This memo covers 16 films that contain zinc. For each one the table gives minimum direct gap, mean nearest-neighbour distance and ionisation energy, as calculated with PBEsol in VASP.

```
crystal,crystal structure,film,minimum direct gap (eV),mean nearest-neighbour distance (Å),ionisation energy (eV)
Zn2SiO4(110),I-42d,7.5 Å,2.37,1.700,7.7
ZnBe3O4(110),Amm2,6.4 Å,2.50,1.605,6.1
ZnCdHgS3(11-20),P3m1,8.0 Å,1.45,2.381,5.9
Zn5TeSe2S2(11-20),R3m,4.0 Å,2.65,2.324,5.8
ZnCdSe2(11-20),R3m,8.3 Å,1.58,2.455,5.7
ZnSe(10-10),wurtzite,3.5 Å,2.28,2.368,5.7
MgZn2O3(100),C2,14.5 Å,1.57,1.942,5.6
ZnHgSe2(11-20),R3m,10.4 Å,0.86,2.469,5.5
Zn2SeO(110),–,"8 Å, O at the surface",0.50,2.090,5.5
ZnHg4Te5(11-20),R3m,4.5 Å,1.45,2.693,5.1
ZnSiSbAs(11-20),–,"8 Å, As at the surface",0.63,2.398,4.9
Mg4ZnO5(001),Immm,22.4 Å,1.91,2.077,4.6
ZnSb(010),Pbca,3.8 Å,1.30,2.542,4.6
Mg2ZnO3(001),Immm,13.5 Å,1.44,2.060,4.4
ZnBi(010),Pbca,7.9 Å,0.50,2.704,4.3
SrZnAsF(100),P4/nmm,8.1 Å,1.07,2.421,3.7
```

Close ionisation energy values do not guarantee close minimum direct gap values. MgZn2O3(100) and Zn2SeO(110) sit at 5.6 eV and 5.5 eV for ionisation energy, but at 1.57 eV and 0.50 eV for minimum direct gap. Sorting by ionisation energy mostly sorts by minimum direct gap as well: crystals with a higher ionisation energy generally show a larger minimum direct gap. Zn2SeO(110) and Mg2ZnO3(001) are a case where it does not hold. Zn2SeO(110) has 5.5 eV for ionisation energy and Mg2ZnO3(001) has 4.4 eV, yet the minimum direct gap of Zn2SeO(110) is smaller, at 0.50 eV against 1.44 eV.